**Mean nearest-neighbour distance and band gap computed for a set of crystals that contain cadmium**

The table lists 8 crystals that contain cadmium with their mean nearest-neighbour distance and band gap. We calculated these values with r2SCAN, using VASP. The mean atomic mass is not a computed result. It follows directly from the chemical formula.

```
crystal             mean nearest-neighbour distance (Å)  mean atomic mass (u)  band gap (eV)
Mg4CdS5 (R3m)                                    2.4544                 36.99           2.84
CdS (P4_2/mnm)                                   2.5181                 72.23           1.71
Ga2CdTe4 (I-4)                                   2.6693                108.89           1.58
MgCd3Se4 (P-43m)                                 2.6052                 84.68           1.56
CdCu2GeSe4 (I-42m)                               2.4403                 78.50           0.15
CdAg2SiTe4 (Ama2)                                2.6504                108.33           0.00
ZnCd5Te6 (C2/m)                                  2.8307                116.09           0.00
MnCdTe2 (P-3m1)                                  2.9671                105.64           0.00
```

Ga2CdTe4 and CdAg2SiTe4 nearly match in mean atomic mass (108.89 u against 108.33 u). In band gap they differ clearly (1.58 eV against 0.00 eV). A higher mean atomic mass usually goes with a smaller band gap in this set. Ga2CdTe4 and CdCu2GeSe4 form an exception. Ga2CdTe4 leads in mean atomic mass, with 108.89 u against 78.50 u. Its band gap is larger nonetheless, with 1.58 eV against 0.15 eV.